Calculated values: minimum direct gap and mean nearest-neighbour distance of crystals that contain oxygen

Below are 13 crystals that contain oxygen with their minimum direct gap and mean nearest-neighbour distance. The values come from calculations with PBEsol, run in ABINIT.

| crystal | minimum direct gap (eV) | mean nearest-neighbour distance (Å) |
|---|---|---|
| ScAlCu2O4 (P-3m1) | 2.17 | 1.87 |
| SiGeSn2O8 (Pm) | 1.46 | 1.90 |
| BaMoO4 (I4_1/a) | 4.02 | 1.94 |
| YTaO4 (I4_1/a) | 4.73 | 1.95 |
| MgZrAl2O6 (P4/mmm) | 2.68 | 1.95 |
| SrMgTi2O6 (I-42m) | 2.31 | 2.03 |
| ZrTiPb2O6 (Imm2) | 2.76 | 2.04 |
| HfTiPb2O6 (P4mm) | 2.75 | 2.04 |
| TiSnPb2O6 (P4mm) | 2.21 | 2.05 |
| AgNbO3 (P4mm) | 1.65 | 2.06 |
| NaTaO3 (Cmcm) | 2.48 | 2.07 |
| Sc2O3 (P-3m1) | 3.88 | 2.10 |
| Ba2TiSnO6 (Pmm2) | 2.48 | 2.13 |

The minimum direct gap ranges from 1.46 eV for SiGeSn2O8 to 4.73 eV for YTaO4. No clear link between mean nearest-neighbour distance and minimum direct gap appears in these data. BaMoO4 and MgZrAl2O6 have nearly the same mean nearest-neighbour distance, 1.94 Å and 1.95 Å. Their minimum direct gap differs clearly, 4.02 eV against 2.68 eV.